We ran PBE calculations in SIESTA for 6 crystals of the NiAs type that contain tellurium. The table gives the resulting formation energy and lattice parameter a for each of them.

<table>
<tr><th>crystal</th><th>formation energy (eV/atom)</th><th>a (Å)</th></tr>
<tr><td>LaTe</td><td>−1.5159</td><td>4.4442</td></tr>
<tr><td>YTe</td><td>−1.3742</td><td>4.2112</td></tr>
<tr><td>ScTe</td><td>−1.2046</td><td>4.1316</td></tr>
<tr><td>LuTe</td><td>−1.1114</td><td>4.0692</td></tr>
<tr><td>PdTe</td><td>−0.3332</td><td>4.2353</td></tr>
<tr><td>BeTe</td><td>0.1748</td><td>3.8630</td></tr>
</table>

LaTe has the largest lattice parameter a of all entries (4.4442 Å), while BeTe has the smallest (3.8630 Å). Crystals with a higher formation energy mostly have a smaller lattice parameter a. PdTe and ScTe go against this tendency. With a formation energy of −0.3332 eV/atom, PdTe is above ScTe (−1.2046 eV/atom), while the lattice parameter a of PdTe, 4.2353 Å, is larger than that of ScTe, 4.1316 Å. Along ScTe 4.1316 Å, YTe 4.2112 Å, LaTe 4.4442 Å, where one element is replaced by the next one down its group, the lattice parameter a goes up at each step.